Computed density, formation energy and mean nearest-neighbour distance for a set of crystals that contain aluminium

Calculated values of density, formation energy and mean nearest-neighbour distance are reported here for 19 crystals that contain aluminium. They were obtained with SevenNet 0.13.0 at the SevenNet-l3i5 level. The mean atomic mass listed in the table is not a calculated quantity but follows directly from the chemical formula.

| crystal | density (g/cm³) | mean atomic mass (u) | formation energy (eV/atom) | mean nearest-neighbour distance (Å) |
|---|---|---|---|---|
| SrAl2B2O7 (R32) | 2.66 | 22.93 | -2.8614 | 1.559 |
| ScAlCO (R-3m) | 3.52 | 24.99 | -1.7340 | 2.004 |
| AlGa3P4 (P3m1) | 3.58 | 45.01 | -0.4727 | 2.381 |
| AlGa3P4 (I-42m) | 3.59 | 45.01 | -0.4789 | 2.375 |
| YAl3N4 (P-43m) | 3.73 | 28.23 | -1.2422 | 1.989 |
| YScAl2O6 (R3) | 4.32 | 28.38 | -3.1463 | 1.988 |
| ScZnAlO4 (Imma) | 4.35 | 28.76 | -2.7211 | 1.976 |
| Al3InAsN3 (Pm) | 4.54 | 39.09 | -0.6454 | 1.983 |
| GaAlN2 (Cm) | 4.63 | 31.18 | -0.9795 | 1.921 |
| BaAl2Ga2 (C2/m) | 4.69 | 66.15 | -0.3794 | 2.842 |
| AlGa2In2As4P (Cm) | 4.78 | 72.67 | -0.3372 | 2.485 |
| AlGa4SbAs4 (Cm) | 4.84 | 72.73 | -0.3186 | 2.506 |
| AlGa3In2As6 (P3m1) | 4.92 | 76.28 | -0.3145 | 2.522 |
| LaScAl2O6 (Fm-3m) | 5.32 | 33.38 | -3.0570 | 2.022 |
| ZrAl6W (C2/m) | 5.60 | 54.62 | -0.3612 | 2.703 |
| Al2CoCu (Pmn2_1) | 5.79 | 44.11 | -0.3761 | 2.480 |
| ZnAl2PbO6 (P-6m2) | 5.89 | 42.25 | -1.4749 | 2.038 |
| Al3CuPt (P-3m1) | 7.16 | 67.91 | -0.6419 | 2.486 |
| Al12Ni2Rh6Ir3Ru (Fmm2) | 8.97 | 72.35 | -0.9867 | 2.571 |

In most cases, a crystal whose mean atomic mass is higher also has a mean nearest-neighbour distance that is larger. GaAlN2 and ScAlCO depart from this trend: GaAlN2 has the higher mean atomic mass (31.18 u against 24.99 u), yet its mean nearest-neighbour distance is smaller (1.921 Å against 2.004 Å). The mean nearest-neighbour distance ranges from 1.559 Å for SrAl2B2O7 to 2.842 Å for BaAl2Ga2.